The following band gaps of 16 crystals that contain tellurium come from calculations I ran in GPAW with local orbitals with LDA. The crystal structures were relaxed beforehand with r2SCAN+rVV10. Note on the table: the mean atomic mass is taken from the formula and is not a calculated quantity.

```
crystal       structure  band gap (eV)  mean atomic mass (u)
ScGe2BiTe5         P3m1          0.664                115.24
Ge8Te3Se4S           Pm          0.653                 81.99
Pb4Te2SeS            Pm          0.565                149.38
Ge2TeSe          Pmc2_1          0.549                 87.96
Mo4Te4Se3S           Cm          0.512                 96.93
GeSnTeSe             Pm          0.468                 99.48
GeAs4Te6S         P-3m1          0.361                 97.50
ReTe2Cl12           P-1          0.331                 57.79
InGeTe3           P-31m          0.241                114.05
PdGeTe3            C2/m          0.000                112.37
Ga2GeBi2Te7        P3m1          0.000                126.94
ZrMoTe2Se2           Pm          0.000                100.05
In4GeTe6S         P-3m1          0.000                110.80
WMo2Te2Se2S2       P3m1          0.000                 94.78
Cd4Te2SeS            Pm          0.000                101.98
ScGaGe2Te5         P3m1          0.000                 99.77
```

With mean atomic mass values of 99.48 u and 99.77 u, GeSnTeSe and ScGaGe2Te5 are almost equal in this respect, yet their band gap differs clearly: 0.468 eV against 0.000 eV. For these crystals, mean atomic mass and band gap appear unrelated.